# Crystals of space group I4/mmm: mean nearest-neighbour distance and band gap

The following mean nearest-neighbour distance and band gap values were obtained from unnamed-code calculations with r2SCAN+D3(BJ). The set comprised 9 crystals of space group I4/mmm.

| crystal | mean nearest-neighbour distance (Å) | band gap (eV) |
|---|---|---|
| YSc2AlN4 | 2.14 | 0.75 |
| YSc2GaN4 | 2.17 | 0.89 |
| Au5HBr4 | 2.24 | 0.15 |
| Ba2HfO4 | 2.24 | 3.83 |
| YSc2InN4 | 2.30 | 1.01 |
| WSi2 | 2.58 | 0.00 |
| Cu2AgPt | 2.62 | 0.00 |
| Cu3Au | 2.62 | 0.00 |
| Cu2AgAu | 2.66 | 0.00 |

In most cases, the crystals with the larger mean nearest-neighbour distance showed the smaller band gap. The trend did not hold for Ba2HfO4 compared with YSc2AlN4. Although Ba2HfO4 had the larger mean nearest-neighbour distance (2.24 Å versus 2.14 Å), its band gap (3.83 eV) was larger than that of YSc2AlN4 (0.75 eV). Replacing one element by the next one down its group raised the band gap each time (YSc2AlN4 0.75 eV, YSc2GaN4 0.89 eV, YSc2InN4 1.01 eV).